Crystals that contain gallium, calculated minimum direct gaps

Calculated minimum direct gaps of 14 crystals that contain gallium (SCAN, VASP). The structures used here were relaxed with r2SCAN in advance. The mean atomic mass requires no calculation, only the formula.

| crystal | minimum direct gap (eV) | mean atomic mass (u) |
|---|---|---|
| GaInAsP (Pm) | 0.535 | 72.6 |
| AlGa2B3N6 (Cm) | 4.292 | 23.6 |
| Al4GaAsP4 (R3m) | 2.179 | 37.6 |
| Ga2InAs3 (Imm2) | 0.259 | 79.8 |
| AlGa5As2P4 (P3m1) | 1.206 | 54.1 |
| AlGaCu2O4 (Imm2) | 1.812 | 36.0 |
| ScZnGaO4 (R3m) | 2.812 | 34.9 |
| GaAlAs2 (R3m) | 1.126 | 61.6 |
| GaSbAsP (R3m) | 0.719 | 74.3 |
| Ga8GeSnO16 (P-1) | 2.741 | 38.7 |
| AlGaPN (Cm) | 0.457 | 35.4 |
| AlGaAsP (R3m) | 1.565 | 50.7 |
| AlGaIn2As4 (R3m) | 0.233 | 78.3 |
| ScGaCu2O4 (Imm2) | 1.758 | 38.2 |

As the minimum direct gap rises, the mean atomic mass mostly falls. The trend does not hold for AlGaAsP and AlGaPN. AlGaAsP has the larger minimum direct gap, 1.565 eV against 0.457 eV, but its mean atomic mass is higher, 50.7 u against 35.4 u.

The minimum direct gap ranges from 0.233 eV for AlGaIn2As4 to 4.292 eV for AlGa2B3N6. Averaged over the 3 crystals that contain indium, the minimum direct gap is 0.342 eV. Over the others it is 1.879 eV.